The work function and mean nearest-neighbour distance of 11 films that contain aluminium are given in the table below. None of these values is measured: each was calculated with PBE in VASP.

\begin{tabular}{lrrrr}
\hline
crystal & crystal structure & film & work function (eV) & mean nearest-neighbour distance (Å) \\
\hline
TiAlCo2(110) & P4/mmm & 4.2 Å & 4.46 & 2.4181 \\
Al2Cu(100) & I4/mcm & 9.1 Å & 4.11 & 2.4929 \\
AlAg(11-20) & WC type & 7.4 Å & 4.22 & 2.7152 \\
La3Al2Ga3In(100) & – & 13 Å, In at the surface & 3.29 & 2.8770 \\
AlInAu2Sn2(110) & – & 9 Å, Al at the surface & 4.22 & 2.7703 \\
Al2NiRh(110) & P4/mmm & 4.2 Å & 4.77 & 2.5019 \\
Al2CuAg2(001) & Immm & 6.8 Å & 4.32 & 2.6653 \\
Al2Ni7S6(10-11) & – & 12 Å, Al at the surface & 5.15 & 2.2379 \\
AlCuRu(110) & – & 8 Å, Ru at the surface & 4.82 & 2.4375 \\
MgAl4(10-11) & R-3m & 7.6 Å & 3.93 & 2.7506 \\
Al3NiPt(11-20) & P3m1 & 4.2 Å & 4.63 & 2.4872 \\
\hline
\end{tabular}

On the whole, crystals with a larger work function have a smaller mean nearest-neighbour distance, although the pattern is not perfect. Al2NiRh(110) and TiAlCo2(110) are a case where the tendency fails, since Al2NiRh(110) has the larger work function (4.77 eV compared with 4.46 eV) but a mean nearest-neighbour distance that is larger (2.5019 Å compared with 2.4181 Å). Taking the 3 crystals that contain nickel on their own gives a mean work function of 4.85 eV, while the rest of the table averages 4.17 eV. The work function is largest for Al2Ni7S6(10-11), at 5.15 eV, and smallest for La3Al2Ga3In(100), at 3.29 eV.